**Computed mean nearest-neighbour distance, electron affinity and band gap for films with (001) faces**

The table reports mean nearest-neighbour distance, electron affinity and band gap for 6 films with (001) faces. These values were not measured but calculated, with r2SCAN in VASP 6.6.1.

| crystal | crystal structure | film | mean nearest-neighbour distance (Å) | electron affinity (eV) | band gap (eV) |
|---|---|---|---|---|---|
| MgTi2O5(001) | Cmcm | 10.0 Å | 1.8448 | 3.646 | 2.699 |
| SiGeO4(001) | P2/c | 9.3 Å | 1.7106 | 3.639 | 4.110 |
| LaAs(001) | rock salt | 6.2 Å | 2.9764 | 3.385 | 0.373 |
| PbS(001) | rock salt | 15.0 Å | 2.8370 | 3.356 | 1.064 |
| MgSe(001) | rock salt | 13.6 Å | 2.6839 | 3.091 | 2.458 |
| NaSbO2(001) | C2/c | 6.6 Å | 2.0494 | 2.960 | 1.986 |

An inverse relation between band gap and mean nearest-neighbour distance is seen: the crystals with a larger band gap mostly show a smaller mean nearest-neighbour distance. The tendency does not hold for MgSe(001) and NaSbO2(001). With a band gap of 2.458 eV, MgSe(001) exceeds NaSbO2(001) (1.986 eV), but its mean nearest-neighbour distance, 2.6839 Å, is larger than that of NaSbO2(001), 2.0494 Å.

Values of the band gap range from 0.373 eV for LaAs(001) to 4.110 eV for SiGeO4(001). Averaged over the 3 crystals that contain oxygen, the band gap is 2.932 eV. For the other crystals, the average is 1.298 eV.